A survey of bulk modulus, longitudinal speed of sound and shear modulus in crystals that contain silicon

Below, 9 crystals that contain silicon are compared by their bulk modulus, longitudinal speed of sound and shear modulus, each calculated with PET-MAD-S 1.6 as implemented in UPET.

| crystal | structure | bulk modulus (GPa) | longitudinal speed of sound (km/s) | shear modulus (GPa) |
|---|---|---|---|---|
| NbSi4C5 | R3m | 204.90 | 9.8 | 131 |
| WMoSi2Ge2 | P4mm | 182.71 | 6.4 | 156 |
| Hf2V2Si3Ge | Pm | 151.81 | 5.7 | 89 |
| Hf3Ti3Si4 | Amm2 | 125.46 | 5.6 | 90 |
| Zr2TiSi2 | P4/mbm | 121.17 | 6.7 | 88 |
| Si11Sn | P3m1 | 81.63 | 7.3 | 50 |
| Si7Pb | I-42m | 75.64 | 6.0 | 45 |
| Cu2HgSiSe2S2 | Fmm2 | 65.90 | 4.2 | 26 |
| SiGe3Sn2 | Imm2 | 56.77 | 4.4 | 32 |

Broadly, crystals with a higher shear modulus also tend to have a higher bulk modulus. Still, there are departures from the trend, such as WMoSi2Ge2 and NbSi4C5. Here WMoSi2Ge2 has the higher shear modulus, at 156 GPa against 131 GPa, while its bulk modulus is lower, at 182.71 GPa against 204.90 GPa. The highest bulk modulus in the table belongs to NbSi4C5 (204.90 GPa), and the lowest to SiGe3Sn2 (56.77 GPa).